Below, 11 crystals of four elements are listed together with their mean nearest-neighbour distance and minimum direct gap. All values were obtained from calculations with SCAN in GPAW 26.7.0.

```
crystal	mean nearest-neighbour distance (Å)	minimum direct gap (eV)
MgZrInIr (F-43m)	2.8363	1.526
Al2GaInSb4 (Cm)	2.6681	0.549
K2Be2AsP (P-6m2)	2.5866	1.377
ScAgTeS (Pmm2)	2.5639	0.689
ScCdPS (R3m)	2.4918	2.472
Zn2Cd2SeS3 (P3m1)	2.4261	1.580
AlGaAsP (Pmm2)	2.3975	1.762
Al2GaInP4 (Cm)	2.3798	2.113
Sr2HfPbO6 (I4/m)	2.1800	3.028
KTiCuN2 (P-4m2)	2.1719	1.529
CsKNiF6 (F-43m)	2.0522	2.817
```

A larger minimum direct gap is in general accompanied by a smaller mean nearest-neighbour distance. One departure is seen for ScCdPS, whose minimum direct gap of 2.472 eV is larger than the 1.529 eV of KTiCuN2, while its mean nearest-neighbour distance of 2.4918 Å is larger than the 2.1719 Å of KTiCuN2. Although the minimum direct gap is almost equal for MgZrInIr (1.526 eV) and KTiCuN2 (1.529 eV), the mean nearest-neighbour distance differs markedly, being 2.8363 Å and 2.1719 Å respectively. Among the crystals listed, MgZrInIr has the largest mean nearest-neighbour distance, at 2.8363 Å, and CsKNiF6 the smallest, at 2.0522 Å.